## Reading a table of change in volume per atom and substitution energy for germanium-doped crystals

We calculated the change in volume per atom and substitution energy of 16 germanium-doped crystals with r2SCAN, running the calculations in the unnamed plane-wave code. The table gathers the results.

| crystal | crystal structure | defect | change in volume (%) | substitution energy (eV) |
|---|---|---|---|---|
| TiTaAl2 | P2/m | Ge-doped, cell of 36 atoms | -0.09 | -0.1 |
| Th4AsP3 | Im-3m | Ge-doped, cell of 32 atoms | 0.15 | 1.5 |
| MgGa2SiN4 | I-42m | Ge-doped, cell of 40 atoms | 0.86 | 3.0 |
| Ag5PS4Cl2 | Amm2 | Ge-doped, cell of 48 atoms | 0.56 | 0.5 |
| GaB5As6 | Cm | Ge-doped, cell of 36 atoms | -0.26 | 0.7 |
| Al3Cu2 | P-3m1 | Ge-doped, +1.6% biaxial strain in the (0001) plane, cell of 45 atoms | 0.29 | 1.0 |
| BaTiO3 | P4mm | Ge-doped, cell of 30 atoms | 10.86 | 9.4 |
| YGaO3 | Pnma | Ge-doped, cell of 40 atoms | 1.29 | 3.3 |
| Cs3Sb2Br9 | P-3m1 | Ge-doped, cell of 28 atoms | -2.81 | 0.7 |
| Ga2In6As7P | Pm | Ge-doped, cell of 32 atoms | 0.07 | 1.5 |
| Ti3PbO7 | P2_1/m | Ge-doped, cell of 44 atoms | -1.00 | 0.8 |
| GaCuTe2 | I-42d | Ge-doped, cell of 32 atoms | 0.89 | 1.5 |
| YSc2N3 | Cmcm | Ge-doped, cell of 24 atoms | 5.72 | 6.1 |
| In3As2P | Pmm2 | Ge-doped, cell of 24 atoms | 0.99 | 1.5 |
| Sc4Al2GaInN8 | P2/m | Ge-doped, cell of 32 atoms | 1.39 | 3.7 |
| MgSiN2 | Pna2_1 | Ge-doped, cell of 32 atoms | 6.12 | 7.1 |

Sort the rows by substitution energy and the change in volume per atom mostly climbs along with it, so a higher substitution energy usually means a larger change in volume per atom. The trend breaks for Ge-doped Ga2In6As7P and Ge-doped Ag5PS4Cl2: Ge-doped Ga2In6As7P has a higher substitution energy (1.5 eV, against 0.5 eV for Ge-doped Ag5PS4Cl2), but the change in volume per atom of Ge-doped Ga2In6As7P is smaller, at 0.07 % against 0.56 %.